The Fermi velocity, density of states near the Fermi level and volume per atom shown below were computed for 11 crystals of space group P4/mmm using optB88-vdW in CP2K 2026.2.

```
crystal   mean Fermi velocity (×10⁵ m/s)  DOS within 0.2 eV of the Fermi level (states/eV per atom)  volume per atom (Å³)
TaVC2                               5.08                                                        0.5                 10.26
TaNbC2                              8.40                                                        0.3                 11.30
ZrNbN2                              8.11                                                        0.5                 11.47
AlGaCo2                             2.49                                                        0.5                 11.80
ZnNi                                7.16                                                        0.3                 12.12
ZnPt                               11.03                                                        0.2                 14.80
NbRh                                5.96                                                        0.9                 16.01
ZnPtTeSe                            9.50                                                        0.4                 21.35
CdPtTeSe                            8.78                                                        0.4                 23.24
HgPtTeSe                            8.32                                                        0.5                 23.59
ZnPbTeS                             5.14                                                        0.4                 27.11
```

Within this table, the Fermi velocity and the volume per atom show no clear relation to each other. At one end of the range stands ZnPbTeS, with a volume per atom of 27.11 Å³, and at the other TaVC2, with 10.26 Å³.